**Films that contain indium: density of states near the Fermi level, surface energy, work function and mean nearest-neighbour distance**

The following table gives calculated values of density of states near the Fermi level, surface energy, work function and mean nearest-neighbour distance for 9 films that contain indium. All calculations used PBEsol and were run in VASP.

<table>
<tr><th>crystal</th><th>crystal structure</th><th>film</th><th>DOS within 0.2 eV of the Fermi level (states/eV per atom)</th><th>surface energy (J/m²)</th><th>work function (eV)</th><th>mean nearest-neighbour distance (Å)</th></tr>
<tr><td>InPb(010)</td><td>C2/m</td><td>6.9 Å</td><td>0.566</td><td>0.44</td><td>3.903</td><td>3.2378</td></tr>
<tr><td>InSn(010)</td><td>C2/m</td><td>11.5 Å</td><td>0.414</td><td>0.42</td><td>3.956</td><td>3.1649</td></tr>
<tr><td>MgZrInRu(110)</td><td>P4mm</td><td>4.6 Å</td><td>0.701</td><td>1.38</td><td>4.146</td><td>2.6766</td></tr>
<tr><td>In2Au(111)</td><td>antifluorite</td><td>7.5 Å</td><td>0.430</td><td>0.65</td><td>3.975</td><td>2.8272</td></tr>
<tr><td>InAgSe2(11-20)</td><td>R-3m</td><td>9.9 Å</td><td>0.347</td><td>0.58</td><td>4.730</td><td>2.6929</td></tr>
<tr><td>Cr2In(110)</td><td>I4/mmm</td><td>6.4 Å</td><td>1.111</td><td>1.75</td><td>4.678</td><td>2.4154</td></tr>
<tr><td>In2TeSe(11-20)</td><td>R-3m</td><td>4.2 Å</td><td>0.470</td><td>0.32</td><td>4.832</td><td>2.7856</td></tr>
<tr><td>ZrHfIn2(010)</td><td>P2_1/m</td><td>8.2 Å</td><td>0.946</td><td>1.54</td><td>4.121</td><td>2.8786</td></tr>
<tr><td>InAgBi(010)</td><td>Imm2</td><td>6.3 Å</td><td>0.521</td><td>0.58</td><td>3.984</td><td>2.9898</td></tr>
</table>

A higher density of states near the Fermi level mostly goes with a higher surface energy in this table. Compare InPb(010) and In2Au(111): the density of states near the Fermi level is 0.566 states/eV per atom for InPb(010) and 0.430 states/eV per atom for In2Au(111), so InPb(010) has the higher density of states near the Fermi level. Its surface energy, however, is lower: 0.44 J/m² against 0.65 J/m². The density of states near the Fermi level is highest for Cr2In(110) and lowest for InAgSe2(11-20), at 1.111 states/eV per atom and 0.347 states/eV per atom respectively.